Calculated minimum direct gap, lattice parameter b and mean nearest-neighbour distance for crystals of space group P-1 that contain oxygen

The following 8 crystals of space group P-1 that contain oxygen were calculated with r2SCAN+D3(BJ)-ATM in the unnamed plane-wave code, and the table reports their minimum direct gap, lattice parameter b and mean nearest-neighbour distance.

| crystal | minimum direct gap (eV) | b (Å) | mean nearest-neighbour distance (Å) |
|---|---|---|---|
| H10C15O2 | 1.909 | 9.316 | 1.15 |
| H16C11O2 | 3.098 | 6.233 | 1.15 |
| H5C9SClO | 1.443 | 8.786 | 1.27 |
| H5SeC9ClO | 1.316 | 8.847 | 1.27 |
| TeH5C9ClO | 1.060 | 9.029 | 1.29 |
| V2O5 | 2.343 | 6.487 | 1.66 |
| NbAlO4 | 3.380 | 7.456 | 1.79 |
| NbAsO4 | 2.608 | 7.557 | 1.81 |

Taken as a whole, the entries with a larger lattice parameter b show a smaller minimum direct gap in most cases. One departure concerns H10C15O2 and H5SeC9ClO. The lattice parameter b is 9.316 Å for H10C15O2 and 8.847 Å for H5SeC9ClO, while the minimum direct gap is 1.909 eV and 1.316 eV respectively, so the minimum direct gap of H10C15O2 is larger despite the larger lattice parameter b. Splitting the table by whether the crystals contain chlorine gives mean minimum direct gaps of 1.273 eV for those 3 and 2.668 eV for the rest. The minimum direct gaps range from 1.060 eV for TeH5C9ClO to 3.380 eV for NbAlO4.